**Table of minimum direct gaps for crystals that contain silicon**

For 11 crystals that contain silicon the minimum direct gaps were computed with WC, using FLEUR, and the results are listed below. The atomic positions and cell shapes were taken from a prior r2SCAN relaxation. The mean atomic mass in the table is not a calculated result. It follows directly from the formula.

| crystal | structure | minimum direct gap (eV) | mean atomic mass (u) |
|---|---|---|---|
| Si3Ge | R3m | 1.063 | 39 |
| SiGe | wurtzite | 0.399 | 50 |
| Si5Ge | P-3m1 | 1.007 | 36 |
| SiGeO4 | I4_1md | 3.172 | 27 |
| Si3Ge | P2/m | 0.516 | 39 |
| Ca2TiSiO6 | Fm-3m | 2.457 | 25 |
| SiGe | P-6m2 | 0.455 | 50 |
| SiGe | I-4m2 | 0.481 | 50 |
| CrSi2 | P6_222 | 0.535 | 36 |
| SiGe | R-3m | 0.429 | 50 |
| RuSi | P2_13 | 0.325 | 65 |

- The minimum direct gap and the mean atomic mass broadly run in opposite directions here. A larger minimum direct gap usually means a lower mean atomic mass, though not in every case.
- Si3Ge (R3m) and CrSi2 are a case where the trend breaks. Although Si3Ge (R3m) has the larger minimum direct gap, at 1.063 eV versus 0.535 eV, its mean atomic mass is higher, at 39 u versus 36 u.
- Of all the entries, SiGeO4 comes out with the largest minimum direct gap (3.172 eV) and RuSi with the smallest (0.325 eV).